# Distance to the site's neighbours and change in volume per atom in point defects in crystals that contain sulfur

Listed here are 13 point defects in crystals that contain sulfur with their distance to the site's neighbours and change in volume per atom, as calculated with rVV10 in VASP 6.6.1.

| crystal | crystal structure | defect | mean distance to neighbours (Å) | change in volume (%) |
|---|---|---|---|---|
| NbVS4 | P-6m2 | Ru-doped, cell of 24 atoms | 2.431 | −1.9 |
| S | P3_221 | Co-doped, cell of 27 atoms | 2.185 | −1.5 |
| SnS2 | P6_3mc | 12.5% Se | 2.605 | −0.9 |
| TaS2 | R3m | N-doped, cell of 24 atoms | 2.035 | −0.8 |
| GaS | R-3m | 7.14% Al | 2.362 | −0.1 |
| Sb2S3 | Pnma | Pb-doped, cell of 40 atoms | 2.882 | 0.1 |
| WMoTe2S2 | P3m1 | 25% As | 2.582 | 1.1 |
| Mo2TeSeS2 | P3m1 | Bi-doped, cell of 36 atoms | 2.910 | 1.2 |
| Zn2In2S5 | R3m | Cd-doped, cell of 36 atoms | 2.545 | 1.3 |
| Pt3SnSe4S4 | P2/m | 12.5% Cl | 2.659 | 1.4 |
| Bi2S2O | Cmme | Sb-doped, cell of 30 atoms | 3.034 | 2.8 |
| MoSnS4 | P-6m2 | 25% Cl | 2.851 | 3.5 |
| TaWSe3S | P3m1 | Sb-doped, cell of 24 atoms | 2.713 | 4.1 |

A larger distance to the site's neighbours mostly goes with a larger change in volume per atom in this table. Ru-doped NbVS4 has a larger distance to the site's neighbours than N-doped TaS2 (2.431 Å against 2.035 Å), yet its change in volume per atom is smaller: −1.9 % against −0.8 %. Compare Pb-doped Sb2S3 and MoSnS4 with 25% Cl: similar distance to the site's neighbours, 2.882 Å and 2.851 Å, but distinctly different change in volume per atom, 0.1 % and 3.5 %. The change in volume per atom ranges from −1.9 % for Ru-doped NbVS4 to 4.1 % for Sb-doped TaWSe3S.